**Films with (100) faces, computed band gap, electron affinity and ionisation energy**

Calculations with PBEsol in GPAW were carried out for 7 films with (100) faces. The table gives the resulting band gap, electron affinity and ionisation energy. Prior to these calculations, all structures had been relaxed using LDA.

```
crystal,crystal structure,film,band gap (eV),electron affinity (eV),ionisation energy (eV)
Li2HfO3(100),C2/m,18.7 Å,4.0,2.030,6.021
PbClF(100),P4/nmm,10.0 Å,3.4,2.862,6.229
GaInSb2(100),Pmn2_1,8.8 Å,1.0,3.840,4.815
Si2GeC(100),Pmn2_1,8.4 Å,0.3,4.447,4.778
TiO2(100),C2/m,17.3 Å,2.7,4.784,7.525
GaTlSe2(100),I4/mcm,11.7 Å,0.5,4.844,5.352
Sc2SeS2(100),I-4m2,7.6 Å,0.4,5.251,5.689
```

Crystals with a higher ionisation energy tend to have a larger band gap as well. The tendency does not hold for TiO2(100) and Li2HfO3(100). Although the ionisation energy of TiO2(100) is higher (7.525 eV, compared with 6.021 eV), its band gap of 2.7 eV is smaller than the 4.0 eV of Li2HfO3(100). The ionisation energy ranges from 4.778 eV for Si2GeC(100) to 7.525 eV for TiO2(100).